# Data set of ionisation energy, electron affinity and band gap for sheets that contain selenium

For 7 sheets that contain selenium, the table reports the ionisation energy, electron affinity and band gap. These are calculated values: SIESTA was used with vdW-DF-C09 throughout. The geometries were not relaxed with the method used for the values here, but with PBE+D3(BJ).

\begin{tabular}{lrrrr}
\hline
crystal & form & ionisation energy (eV) & electron affinity (eV) & band gap (eV) \\
\hline
Mo2SeS3 & single layer & 5.94 & 4.22 & 1.719 \\
WMoSe4 & single layer & 5.42 & 3.82 & 1.601 \\
Ga2SeS & 4 layers & 5.46 & 4.01 & 1.451 \\
In2SeS & 2 layers & 5.77 & 4.53 & 1.246 \\
MoSe2 & 2 layers & 5.13 & 4.01 & 1.135 \\
GaInSe2 & 2 layers & 5.75 & 4.70 & 1.052 \\
HfSnSe4 & 2 layers & 5.87 & 5.33 & 0.538 \\
\hline
\end{tabular}

The electron affinity ranges from 3.82 eV for WMoSe4 to 5.33 eV for HfSnSe4. The electron affinity and the band gap tend to run in opposite directions here: a larger electron affinity usually comes with a smaller band gap. Mo2SeS3 and Ga2SeS go against this tendency. The electron affinity of Mo2SeS3 (4.22 eV) is larger than that of Ga2SeS (4.01 eV), yet its band gap (1.719 eV) is larger than the band gap of Ga2SeS (1.451 eV).